The following volume per atom, density and band gap values were obtained from unnamed-code calculations with r2SCAN. The set comprised 8 crystals that contain zinc. The mean atomic mass listed was obtained from the formula of each crystal.

```
crystal               mean atomic mass (u)  volume per atom (Å³)  density (g/cm³)  band gap (eV)
ZnCd3Pb2Se6 (P4/mmm)                107.57                  24.6            7.249          0.000
Zn3InSe3S (P4/mmm)                   72.49                  19.6            6.127          0.000
ZnGa2 (fluorite)                     68.28                  17.9            6.324          0.000
BaZnGaPt (R3m)                      116.88                  24.5            7.933          0.000
Mg2ZnNiO4 (Pm)                       29.58                  11.7            4.204          0.631
Zn2TeS (P3m1)                        72.60                  24.0            5.032          0.746
Mg2ZnCdO4 (P4mm)                     36.30                  10.6            5.706          1.220
MgZn3O4 (Pm-3m)                      35.56                   9.6            6.136          1.878
```

A larger volume per atom mostly went together with a smaller band gap. Zn2TeS and ZnGa2 went against this trend. Zn2TeS had the larger volume per atom of the two (24.0 Å³ against 17.9 Å³), yet its band gap was larger: 0.746 eV against 0.000 eV. Averaged over the 3 crystals that contain oxygen, the band gap was 1.243 eV. For the rest it was 0.149 eV.